## Maximum atomic spin moment and degree of spin polarisation near the Fermi level across crystals that contain platinum

Below you'll find maximum atomic spin moment and degree of spin polarisation near the Fermi level for 6 crystals that contain platinum. These are calculated values (vdW-DF-cx, run in SIESTA). The structures themselves come from an earlier relaxation with PBEsol, not with the method used here. The mean atomic mass column comes straight from the formula, not from the calculations.

| crystal | mean atomic mass (u) | max. spin moment of an atom (μB) | degree of spin polarisation (%) |
|---|---|---|---|
| Fe6AgPt (P4/mmm) | 79.8 | 2.62 | 62.5 |
| FePt (CsCl type) | 125.5 | 3.03 | 82.6 |
| Fe6AuPt (P4/mmm) | 90.9 | 2.62 | 62.7 |
| Fe4Co2NiPt (Cmmm) | 74.4 | 2.62 | 51.0 |
| Ni2Pt (P2/m) | 104.2 | 0.75 | 60.9 |
| NiPt (WC type) | 126.9 | 0.79 | 74.5 |

There is a general tendency for the mean atomic mass to be higher where the degree of spin polarisation near the Fermi level is higher, with some exceptions. One exception is Fe6AgPt compared with Ni2Pt: the degree of spin polarisation near the Fermi level of Fe6AgPt is higher (62.5 % against 60.9 %), but its mean atomic mass is lower, at 79.8 u against 104.2 u.